## Point defects in crystals that contain gallium: distance to the site's neighbours and change in volume per atom

Listed here are 11 point defects in crystals that contain gallium with their distance to the site's neighbours and change in volume per atom. All values were calculated with r2SCAN in the unnamed plane-wave code.

| crystal | crystal structure | defect | mean distance to neighbours (Å) | change in volume (%) |
|---|---|---|---|---|
| GaSb | zinc blende | Te-doped, cell of 32 atoms | 3.00 | 3.868 |
| GaInSb2 | P3m1 | Pb-doped, cell of 36 atoms | 2.92 | 1.105 |
| GaInTe2 | I4/mcm | Mg-doped, cell of 32 atoms | 2.80 | −1.780 |
| GaCuSe2 | I-42d | 10% Tl | 2.67 | 1.681 |
| GaFe3 | Fm-3m | 25% Sn | 2.60 | 3.217 |
| Ga3Sb2As | Cmc2_1 | 4.17% Si | 2.56 | 0.332 |
| GaCuSiSe4 | I-4 | Zn-doped, cell of 35 atoms | 2.45 | 0.081 |
| Al2GaInN4 | P-42m | Sn-doped, +1% biaxial strain in the (001) plane, cell of 32 atoms | 2.11 | 1.986 |
| MgGa2GeN4 | I-4 | Sc-doped, cell of 40 atoms | 2.05 | 1.322 |
| NbGaO4 | C2/m | Sn-doped, cell of 36 atoms | 2.05 | 2.090 |
| Ga6PN5 | Cm | 20% C | 1.97 | 0.959 |

Among these crystals, the largest change in volume per atom belongs to Te-doped GaSb, at 3.868 %, and the smallest to Mg-doped GaInTe2, at −1.780 %. Between change in volume per atom and distance to the site's neighbours, the table shows no evident trend.